Calculated substitution energy and maximum atomic spin moment for point defects in crystals that contain vanadium

Calculated substitution energy and maximum atomic spin moment for 8 point defects in crystals that contain vanadium are tabulated here. Method: PBE+D3(BJ), program: unnamed code.

```
crystal,crystal structure,defect,substitution energy (eV),max. spin moment of an atom (μB)
VSnS4,P2/m,"Al-doped, cell of 24 atoms",-1.389,0.645
ZrVS4,P-6m2,"Cl-doped, +1% biaxial strain in the (0001) plane, cell of 24 atoms",-0.829,0.725
VSe2,CdI2 type,"Cl-doped, +1.5% biaxial strain in the (0001) plane, cell of 24 atoms",-0.785,0.878
VWS4,P-6m2,"Ta-doped, cell of 24 atoms",-0.513,0.672
VMo3S8,Imm2,"Nb-doped, cell of 24 atoms",-0.360,0.189
VMoS4,P-6m2,"Te-doped, cell of 24 atoms",1.227,0.599
VMoTeS3,P3m1,"In-doped, cell of 24 atoms",3.840,0.545
VWO4,P-6m2,"P-doped, cell of 24 atoms",4.189,0.407
```

In most cases a higher substitution energy comes with a smaller maximum atomic spin moment. Not every pair follows this. For Cl-doped VSe2 the substitution energy is −0.785 eV, for Al-doped VSnS4 it is −1.389 eV, yet the maximum atomic spin moment of Cl-doped VSe2, at 0.878 μB, is larger than the 0.645 μB of Al-doped VSnS4. In-doped VMoTeS3 against Nb-doped VMo3S8 breaks the tendency too. The substitution energy of In-doped VMoTeS3 is higher (3.840 eV vs. −0.360 eV), but its maximum atomic spin moment, 0.545 μB, is larger than the 0.189 μB of Nb-doped VMo3S8. The substitution energy is highest for P-doped VWO4 and lowest for Al-doped VSnS4, at 4.189 eV and −1.389 eV.

The defect energies assume neutral defects and atoms exchanged with the pure elements.